Comparing band gaps in crystals that contain hafnium

We calculated the band gaps of 13 crystals that contain hafnium with RPBE, using ABINIT. The results are shown in the table below. Before these calculations, the crystal structures had been relaxed with PBE. Unlike the other columns, the mean atomic mass needs no calculation of this kind. We can work it out from the formula alone.

| crystal | structure | mean atomic mass (u) | band gap (eV) |
|---|---|---|---|
| HfTaN2 | P-6m2 | 96.86 | 0.000 |
| Hf2SnN4 | Imma | 75.96 | 1.550 |
| HfTiPb2O6 | Fm-3m | 73.68 | 2.506 |
| Hf2GeO6 | C2 | 58.40 | 4.582 |
| CsRbHfF6 | P3m1 | 56.76 | 7.431 |
| HfTi3Si4 | P2_1/m | 54.30 | 0.000 |
| Sr2ZrHfO6 | P4/mmm | 54.09 | 3.523 |
| Sr2ZrHfO6 | I4/m | 54.09 | 3.924 |
| Sr2ZrHfO6 | P4mm | 54.09 | 3.527 |
| HfGeO4 | Cmmm | 52.52 | 1.639 |
| Hf3Si3N8 | P-6 | 52.27 | 2.291 |
| Sr2HfTiO6 | Fm-3m | 49.76 | 2.576 |
| HfSi7C8 | P3m1 | 29.45 | 1.028 |

It is instructive to compare HfTi3Si4 with Sr2ZrHfO6 (I4/m). Their mean atomic mass is almost the same (54.30 u and 54.09 u), yet the band gap is 0.000 eV for HfTi3Si4 and 3.924 eV for Sr2ZrHfO6 (I4/m). If we compare the mean atomic mass with the band gap, no clear pattern appears. Knowing one of them here does not tell us much about the other.

Calculations of this kind do not tell us whether all of these crystals can actually be made. Some of them exist only on paper.